## Calculated elastic constant C13 and Debye temperature for crystals of three elements

Below are the elastic constant C13 and Debye temperature of 8 crystals of three elements. All values were calculated with PBEsol in GPAW 26.7.0.

| crystal | C13 (GPa) | elastic Debye temperature (K) |
|---|---|---|
| Cs4HgP2 (R-3m) | 7 | 115.10 |
| HfSnS4 (I-4) | 14 | 138.71 |
| LiGaS2 (P3m1) | 23 | 297.25 |
| HgPbTe2 (P4/mmm) | 23 | 148.07 |
| MgCdTe2 (P-4m2) | 34 | 169.01 |
| Ca2ZnN2 (I4/mmm) | 43 | 479.02 |
| HfGeN2 (P4/mmm) | 110 | 428.97 |
| TaNbC (P3m1) | 139 | 457.09 |

The Debye temperature ranges from 115.10 K for Cs4HgP2 to 479.02 K for Ca2ZnN2. The elastic constant C13 and the Debye temperature tend to rise together: a higher elastic constant C13 usually goes with a higher Debye temperature. MgCdTe2 goes against this tendency: its elastic constant C13 is higher than that of LiGaS2 (34 GPa against 23 GPa), yet its Debye temperature is lower (169.01 K against 297.25 K).